# Calculated effective electron mass and band gap for crystals that contain indium

Using GPAW, the effective electron mass and band gap of the 8 crystals that contain indium collected in this table were computed with PBE. All crystal structures were relaxed beforehand with PBEsol. As for the mean atomic mass, it is fixed by the formula and does not depend on the calculations.

| crystal | electron mass (mₑ) | mean atomic mass (u) | band gap (eV) |
|---|---|---|---|
| AlInO3 (R-3c) | 0.28 | 38 | 2.190 |
| AlInS3 (R3c) | 0.14 | 48 | 1.662 |
| SrLiAl2InP4 (P-42m) | 0.13 | 43 | 0.963 |
| ScInO3 (P6_3/mmc) | 0.30 | 42 | 2.444 |
| VInO3 (R-3) | 3.08 | 43 | 2.196 |
| LuGa2InO6 (Cm) | 0.25 | 53 | 1.991 |
| Ga2In2SeS3 (Pm) | 0.25 | 68 | 1.156 |
| Ga4In2As3P3 (P1) | 0.05 | 69 | 0.694 |

There is a general tendency for the band gap to be larger where the effective electron mass is larger. Compared with ScInO3, VInO3 has a larger effective electron mass (3.08 mₑ vs. 0.30 mₑ) and still a smaller band gap (2.196 eV vs. 2.444 eV), contrary to the trend. With 3.08 mₑ, VInO3 shows the largest effective electron mass in the table, while the smallest effective electron mass, 0.05 mₑ, belongs to Ga4In2As3P3.